# Numerical results for crystals that contain silicon: density and volume per atom

For 18 crystals that contain silicon, the density and volume per atom were calculated with r2SCAN, using VASP, and are listed below. Unlike the other columns, the mean atomic mass comes directly from the formula.

| crystal | mean atomic mass (u) | density (g/cm³) | volume per atom (Å³) |
|---|---|---|---|
| SiCN2 (Pmn2_1) | 17.0 | 3.2 | 8.935 |
| ZrSi3O8 (Immm) | 25.3 | 4.6 | 9.099 |
| Ti2SiGeO8 (C2/m) | 27.0 | 4.7 | 9.514 |
| AlFe5Si4 (P4/mmm) | 41.9 | 6.7 | 10.374 |
| Mg4HfSiO8 (C2/m) | 30.8 | 4.8 | 10.612 |
| Si4GeC5 (Imm2) | 24.5 | 3.8 | 10.631 |
| Ru2SiGe (R-3m) | 75.7 | 9.6 | 13.030 |
| NbCoSi (P-62m) | 60.0 | 7.5 | 13.245 |
| Ti3NbSi4 (Pmmm) | 43.6 | 4.9 | 14.797 |
| ZrTaNbSi6 (P2) | 59.3 | 6.5 | 15.117 |
| Ta3Si2Ge4 (C222) | 98.8 | 10.6 | 15.498 |
| HfWSi (half-Heusler) | 130.1 | 11.1 | 19.410 |
| ZrSi (rock salt) | 59.7 | 5.0 | 19.717 |
| Si7Ge (P3m1) | 33.7 | 2.7 | 20.388 |
| SiSnP2 (I-42d) | 52.2 | 4.0 | 21.676 |
| Si2Ge5Sn3 (R3m) | 77.5 | 5.0 | 25.793 |
| Cs2SiCl3F3 (Fmm2) | 50.8 | 3.2 | 26.167 |
| SiSn2Pb (P-4m2) | 118.2 | 6.1 | 32.396 |

The mean atomic mass and the volume per atom tend to rise together: where the mean atomic mass is higher, the volume per atom is mostly larger as well. The tendency does not hold for Ru2SiGe compared with Si7Ge. Although the mean atomic mass of Ru2SiGe is higher, at 75.7 u against 33.7 u, its volume per atom of 13.030 Å³ is smaller than the 20.388 Å³ of Si7Ge.